Calculated values for crystals of space group P4/mmm that contain aluminium, densities of states near the Fermi level

For 11 crystals of space group P4/mmm that contain aluminium we calculated the densities of states near the Fermi level with LDA, using GPAW. The results are collected in the table below. The structures used here were first relaxed with r2SCAN. The tabulated values were then calculated on those fixed structures. Unlike the other columns, the mean atomic mass needs no calculation, since the formula alone determines it.

| crystal | DOS within 0.2 eV of the Fermi level (states/eV per atom) | mean atomic mass (u) |
|---|---|---|
| NbAlRu2 | 0.332 | 80.51 |
| NbAl3Mo4 | 0.616 | 69.71 |
| Al2SbAs | 0.527 | 62.66 |
| TiAlBi2O6 | 0.330 | 58.88 |
| Al2TeS | 0.350 | 53.41 |
| LuYAl6 | 0.343 | 53.22 |
| SrAl2PbO6 | 0.567 | 44.48 |
| BaAl2SnO6 | 0.240 | 40.60 |
| Al5Fe3 | 0.634 | 37.81 |
| Al3Cu | 0.294 | 36.12 |
| Al5Ni | 0.381 | 32.27 |

The density of states near the Fermi level spans a range from 0.240 states/eV per atom for BaAl2SnO6 up to 0.634 states/eV per atom for Al5Fe3. No clear trend links mean atomic mass to density of states near the Fermi level in this set of crystals.